### Crystals of four elements: calculated density, maximum zone-centre phonon frequency without LO shift and elastic constant C13

The table lists the density, maximum zone-centre phonon frequency without LO shift and elastic constant C13 of 19 crystals of four elements, which we calculate with MACE-MPA-0 in MACE 0.3.16. Unlike the other columns, the mean atomic mass follows directly from the formula.

```
crystal              mean atomic mass (u)  density (g/cm³)  max. phonon at Γ, no LO shift (cm⁻¹)  C13 (GPa)
TiCdB2O6 (R-3)                         28            4.411                                1153.6      76.15
NaTa2AgO6 (R3)                         59            7.894                                 908.6      87.23
Cs2Zn3N2O (P6/mmm)                     63            3.579                                 751.9       0.14
Sr3HfSn2O9 (P4/mmm)                    55            6.525                                 745.9      74.58
Sc2AlGa3N6 (P31m)                      34            4.592                                 675.6      86.37
CaPbSb4O12 (P-31m)                     51            5.868                                 643.2      46.64
TaNb2VC3 (R3m)                         65            9.068                                 630.5     176.48
Sc2Hf3PC4 (R3m)                        70            8.533                                 624.1     111.67
ZrTaPb2O6 (P4/mmm)                     78            9.107                                 600.4     101.70
Cs2NbSbO6 (P4/mmm)                     58            6.548                                 585.6      64.24
Ti2TaCN2 (P3m1)                        53            8.322                                 547.2     128.65
ZrHfCO (R3m)                           74            9.917                                 498.7     129.60
Hf3Nb2MoN6 (P-3m1)                     75           11.026                                 497.1     214.22
LaYCO (R3m)                            64            6.191                                 462.0      83.79
Li2NbOsS6 (R-3)                        49            4.538                                 390.1      49.59
Zr10AlSnPb6 (P-31m)                   128            9.251                                 303.4      59.95
MgZn2CdSe4 (P3m1)                      73            4.624                                 293.3      29.29
Ti2Pt2SiGe (R3m)                       98            9.254                                 291.8     124.22
YPbPTe (P4/mmm)                       114            6.526                                 168.0      20.78
```

Hf3Nb2MoN6 has the highest elastic constant C13 in the table, 214.22 GPa, and Cs2Zn3N2O has the lowest elastic constant C13, 0.14 GPa. We see elastic constant C13 and density move together in most rows: a crystal with a higher elastic constant C13 usually has a higher density. TiCdB2O6 and YPbPTe go against this tendency. The elastic constant C13 of TiCdB2O6 is higher (76.15 GPa against 20.78 GPa), yet its density is lower (4.411 g/cm³ against 6.526 g/cm³).